**Fermi velocity and mean nearest-neighbour distance in a set of crystals of space group I4/mmm**

The table below lists the Fermi velocity and mean nearest-neighbour distance of 12 crystals of space group I4/mmm, all calculated with PBE in CP2K.

```
crystal	mean Fermi velocity (×10⁵ m/s)	mean nearest-neighbour distance (Å)
NbW2	7.972	2.7676
NbAs2	7.888	2.7850
NiSi2	6.328	2.3447
TaPd3	5.189	2.7793
VSi2	4.980	2.5627
Hf2Ag	4.537	3.0213
TiW2	4.246	2.7210
ZrTa2	3.753	2.8723
AgRu3	3.513	2.7122
Cu2Rh	3.083	2.5885
Ti2W	2.631	2.7184
NiW2	1.999	2.6690
```

Knowing the Fermi velocity of a crystal here tells us little about its mean nearest-neighbour distance. Of the crystals in the table, Hf2Ag has the largest mean nearest-neighbour distance, at 3.0213 Å, and NiSi2 has the smallest mean nearest-neighbour distance, at 2.3447 Å.